**Calculated volume per atom, formation energy and density for crystals of two elements**

This table contains 12 crystals of two elements with their volume per atom, formation energy and density, calculated with PBE in VASP 6.6.1. The mean atomic mass is not a calculated result. It follows from the chemical formula.

```
crystal  structure  volume per atom (Å³)  formation energy (eV/atom)  density (g/cm³)  mean atomic mass (u)
LiPt7        Fm-3m                 15.11                       -0.25           18.856                   172
AgMo5         P2/m                 16.10                        0.23           10.099                    98
ErBi     rock salt                 32.61                       -0.75            9.578                   188
CrMo3        Fm-3m                 14.82                        0.05            9.521                    85
MnPd     CsCl type                 15.23                       -0.22            8.799                    81
Co2P         P-62m                 10.72                       -0.51            7.688                    50
SnSb     NiAs type                 29.99                        0.03            6.656                   120
Ga2O3         Pbcn                  9.84                       -1.76            6.325                    37
BaGe3         R-3m                 25.62                       -0.30            5.756                    89
GaP           R-3m                 21.00                       -0.29            3.982                    50
Sc2O3         C2/m                 13.25                       -3.44            3.455                    28
SrB6         Pm-3m                 10.57                       -0.45            3.421                    22
```

The data show a general tendency for density to increase as mean atomic mass increases. One exception: mean atomic mass is 120 u for SnSb and 85 u for CrMo3, while density is 6.656 g/cm³ for SnSb and 9.521 g/cm³ for CrMo3, so the density of SnSb is lower despite its higher mean atomic mass. SnSb has heavier atoms than CrMo3 but is still less dense, because each atom occupies more space, 29.99 Å³ compared with 14.82 Å³. The highest density in the table is that of LiPt7 (18.856 g/cm³), the lowest that of SrB6 (3.421 g/cm³).